Density, formation energy and volume per atom for a set of crystals that contain aluminium

The density, formation energy and volume per atom of 11 crystals that contain aluminium were computed with PBEsol in VASP 6.6.1. The table collects the results.

| crystal | structure | density (g/cm³) | formation energy (eV/atom) | volume per atom (Å³) |
|---|---|---|---|---|
| KAlTe2 | P3m1 | 3.487 | -0.44 | 38.2 |
| Al6AsN5 | Pm | 3.534 | -1.08 | 12.0 |
| Ta6AlNi | Pm-3 | 14.705 | -0.07 | 16.5 |
| AlIn3Sb4 | R3m | 5.356 | -0.07 | 33.3 |
| Ti2Al6CuPt3 | Cmmm | 8.655 | -0.69 | 14.5 |
| Y2ScAl2InN6 | C2/m | 5.686 | -1.23 | 11.6 |
| AlMo2N3 | R32 | 7.643 | -0.67 | 9.4 |
| Ti4AlSi3 | I4/mmm | 4.382 | -0.58 | 14.3 |
| Al3Ga3As5N | Pm | 4.635 | -0.38 | 20.3 |
| Zn3Al | Cu3Au type | 6.258 | 0.03 | 14.8 |
| KAl2Ga | F-43m | 3.166 | 0.29 | 21.3 |

The volume per atom ranges from 9.4 Å³ for AlMo2N3 to 38.2 Å³ for KAlTe2. In general, a higher formation energy goes with a larger volume per atom, with some exceptions. The tendency does not hold for Zn3Al and KAlTe2. Although the formation energy of Zn3Al is higher (0.03 eV/atom against -0.44 eV/atom), its volume per atom is smaller (14.8 Å³ against 38.2 Å³). Averaged over the 4 crystals that contain nitrogen, the volume per atom is 13.3 Å³. The other crystals average 21.8 Å³.